**Table of density of states near the Fermi level and work function for sheets that contain tellurium**

This memo reports density of states near the Fermi level and work function for 15 sheets that contain tellurium. All values come from PBE+D3(BJ) calculations in VASP 6.6.1.

| crystal | form | DOS within 0.2 eV of the Fermi level (states/eV per atom) | work function (eV) |
|---|---|---|---|
| IrTe2 | single layer | 0.84 | 4.862 |
| NbCoTe2 | 2 layers | 0.81 | 4.409 |
| VAlTe4 | 2 layers | 0.59 | 4.891 |
| TiTaTe2S2 | 2 layers | 0.58 | 4.681 |
| WTeC | 3 layers | 0.53 | 4.293 |
| ZrMoTe2Se2 | 2 layers | 0.48 | 4.765 |
| SiTe2 | 3 layers | 0.47 | 4.722 |
| NbSnTe2Se2 | 2 layers | 0.35 | 5.139 |
| ZrTe2 | single layer | 0.33 | 4.848 |
| HfTe3 | 3 layers | 0.32 | 4.647 |
| HfTe2 | 3 layers | 0.28 | 4.745 |
| Hf2TiTe3Se3 | single layer | 0.26 | 4.885 |
| WMoTe4 | single layer | 0.19 | 4.389 |
| ZrHf2Te3Se3 | 2 layers | 0.19 | 4.918 |
| Hf3Te2Se3S | single layer | 0.16 | 4.892 |

The density of states near the Fermi level gives no useful indication of the work function here. The mean density of states near the Fermi level is 0.24 states/eV per atom over the 5 crystals that contain hafnium and 0.52 states/eV per atom over the others.